Calculated values of the effective electron mass, effective hole mass and band gap follow for 18 crystals of three elements. The method is revPBE, and the program is SIESTA. The structures used here are those relaxed with PBEsol. The mean atomic mass is not a calculated result. It follows from the formula.

```
crystal   structure  electron mass (mₑ)  hole mass (mₑ)  mean atomic mass (u)  band gap (eV)
MgSiO3         C2/m                 0.4            2.76                 20.08          4.595
Si5GeN8          Pm                 0.5            1.06                 23.22          4.098
Si6GeC7         R3m                 0.4            0.63                 23.23          1.548
Sc2AlN3          Cm                 0.6            0.44                 26.49          1.379
Si2P2O       Cmc2_1                 0.4            0.71                 26.82          1.374
Si3Ge3N8       R-3m                 0.4            0.81                 29.59          2.708
Zr3Si3N8         R3                 1.1            1.47                 33.57          2.485
ZrSiC2       P6_3mc                 0.5            0.67                 35.83          0.866
VGaC2        P6_3mc                 0.8            0.53                 36.17          0.441
Mg4CdS5         R3m                 0.3            0.65                 36.99          2.647
Al3BiO6          R3                 0.6            1.69                 38.59          2.716
ZnGeN2       Pna2_1                 0.2            0.48                 41.51          1.988
Sc3In2N5     I4/mmm                 0.3            0.55                 43.45          0.511
Hf3Si3N8         R3                 1.0            1.53                 52.27          2.830
ZrHf3S8        Pmm2                 0.5            0.37                 73.60          0.722
Hf2SN2     P6_3/mmc                 0.4            0.42                 83.41          0.869
NaCaI3         Pnma                 0.9            1.14                 88.75          3.678
CsCaI3         Pnma                 0.8            0.92                110.74          3.739
```

Highest value of effective hole mass: MgSiO3, 2.76 mₑ. Lowest value: ZrHf3S8, 0.37 mₑ. In most cases, a crystal whose band gap is larger also has a larger effective hole mass.

ZnGeN2 and ZrSiC2 run against this tendency. ZnGeN2 has the larger band gap, 1.988 eV against 0.866 eV, but its effective hole mass, 0.48 mₑ, is smaller than the 0.67 mₑ of ZrSiC2. For the 3 crystals that contain oxygen, the effective hole mass averages 1.72 mₑ, compared with 0.78 mₑ for all others.

The band gaps obtained with revPBE usually fall short of measured band gaps.